Calculations with PBE in the unnamed code provide the density and volume per atom of the 13 crystals of space group P4/mmm compiled below. Unlike the other quantities, the mean atomic mass is obtained from the formula rather than from the calculations.

| crystal | density (g/cm³) | mean atomic mass (u) | volume per atom (Å³) |
|---|---|---|---|
| LaTaTl3 | 9.93 | 186.60 | 31.2 |
| YAuTe | 6.72 | 137.83 | 34.0 |
| PtSn2Te3 | 7.01 | 135.88 | 32.2 |
| GaSbTe4 | 3.11 | 116.98 | 62.5 |
| Ga2SnTe2 | 4.66 | 102.67 | 36.6 |
| Ge2Sb2Se | 5.42 | 93.55 | 28.7 |
| Zr | 5.82 | 91.22 | 26.0 |
| Be3Cd2S | 4.34 | 47.32 | 18.1 |
| Zn2GaO2 | 4.87 | 46.50 | 15.9 |
| CaSc | 2.22 | 42.52 | 31.9 |
| Mg5ZrN2 | 1.50 | 30.10 | 33.2 |
| Mg3O | 2.11 | 22.23 | 17.5 |
| Si2B3 | 2.33 | 17.72 | 12.6 |

The lowest density in the table is that of Mg5ZrN2 (1.50 g/cm³), and the highest density is that of LaTaTl3 (9.93 g/cm³). Crystals with a higher density tend to have a higher mean atomic mass.

The tendency does not hold for Zr relative to GaSbTe4: with 5.82 g/cm³ against 3.11 g/cm³, Zr has the higher density, but its mean atomic mass of 91.22 u is lower than that of GaSbTe4, 116.98 u. The volume per atom is 62.5 Å³ for GaSbTe4 and 26.0 Å³ for Zr. This difference outweighs the heavier atoms of GaSbTe4, which is why GaSbTe4 is the less dense crystal.